Table of volume per atom and density for crystals of space group C2/m

I used SevenNet with SevenNet-l3i5 to calculate the volume per atom and density of 12 crystals of space group C2/m. The table collects the results. Unlike the other columns, the mean atomic mass comes from the formula, not from the calculations.

```
crystal    volume per atom (Å³)  density (g/cm³)  mean atomic mass (u)
TiTa2NbC4                11.057           10.338                    69
Sc5Ga2N7                 11.094            4.942                    33
Y2ScInN4                 13.514            6.046                    49
ZrHf2NbO8                12.781            7.245                    56
CuAgO2                   12.793            6.601                    51
Mg3HgF8                  12.714            4.631                    35
K2AgF4                   17.850            3.483                    37
Hf4SiGeN8                12.017            9.147                    66
SiGeSn                   25.787            4.710                    73
Ga3InN4                  11.234            7.022                    48
Be5Al4Fe2                11.339            3.524                    24
YScO3                    13.903            4.344                    36
```

I find that a higher density usually goes with a higher mean atomic mass here. One deviation concerns Ga3InN4 and SiGeSn: with 7.022 g/cm³ against 4.710 g/cm³, Ga3InN4 has the higher density, yet its mean atomic mass, 48 u, is lower than the 73 u of SiGeSn. The volume per atom explains the result. For SiGeSn it is 25.787 Å³, for Ga3InN4 only 11.234 Å³, and this outweighs the heavier atoms of SiGeSn, so SiGeSn is the less dense of the two. A similar density does not mean a similar mean atomic mass here: Mg3HgF8 (4.631 g/cm³) and SiGeSn (4.710 g/cm³) have a mean atomic mass of 35 u and 73 u.